**Computed mean nearest-neighbour distance, bulk modulus and density of crystals of space group P-4m2**

The table below covers 11 crystals of space group P-4m2. Its columns give the mean nearest-neighbour distance, bulk modulus and density. None of these values was measured. They come from PBE calculations in VASP. The mean atomic mass is not a calculated result. It follows from the formula.

```
crystal	mean nearest-neighbour distance (Å)	bulk modulus (GPa)	mean atomic mass (u)	density (g/cm³)
Si7C	2.227	101.1	26.1	2.5
KNa3Se2	3.051	21.5	44.3	2.5
Rb3K3Ag2O2	2.975	15.4	62.1	3.0
Al2GaInP4	2.411	75.0	45.3	3.4
TiSiC2	1.949	179.7	25.0	3.5
GaBP2	2.122	108.8	35.6	3.7
SiSn3	2.716	43.8	96.1	5.0
In4BiSb3	2.891	34.8	129.2	5.7
InCuTe2	2.674	42.7	108.4	5.7
CdSnN2	2.148	116.8	64.8	6.7
Hg2PbP2	2.851	55.7	134.1	9.2
```

The bulk modulus and the mean nearest-neighbour distance mostly move in opposite directions here. Where the bulk modulus is higher, the mean nearest-neighbour distance is usually smaller. Take Hg2PbP2 and InCuTe2. The bulk modulus of Hg2PbP2 is higher, 55.7 GPa against 42.7 GPa. But its mean nearest-neighbour distance is larger, 2.851 Å against 2.674 Å.